## Calculated maximum atomic spin moment and maximum gap near the Fermi level of point defects in crystals that contain oxygen

Listed below are the maximum atomic spin moment and maximum gap near the Fermi level of 9 point defects in crystals that contain oxygen. All values were obtained from calculations with PBEsol in SIESTA 5.4.2. Prior to these calculations, all structures were relaxed with r2SCAN.

| crystal | crystal structure | defect | max. spin moment of an atom (μB) | max. gap near the Fermi level (eV) |
|---|---|---|---|---|
| LiTaO3 | R3c | Hg-doped, cell of 70 atoms | 0.4 | 3.157 |
| Ba2LaTaO6 | Pmm2 | Ta interstitial, cell of 31 atoms | 0.5 | 1.095 |
| LiBiO3 | R3c | Hf-doped, cell of 40 atoms | 0.1 | 0.813 |
| ZnO | wurtzite | Pt-doped, cell of 36 atoms | 1.2 | 0.256 |
| Sr3P2O8 | R-3m | 3.12% F | 0.5 | 2.597 |
| K4Br2O | I4/mmm | K vacancy (14-fold site), cell of 34 atoms | 0.2 | 1.312 |
| ZrO2 | P4_2/nmc | Cd-doped, cell of 48 atoms | 0.2 | 3.771 |
| ZrHfO4 | I-4m2 | Zr vacancy, cell of 29 atoms | 0.7 | 3.440 |
| InGaZnO4 | R3m | Sr-doped, cell of 28 atoms | 0.1 | 1.414 |

No clear relation between the maximum atomic spin moment and the maximum gap near the Fermi level is seen in this table.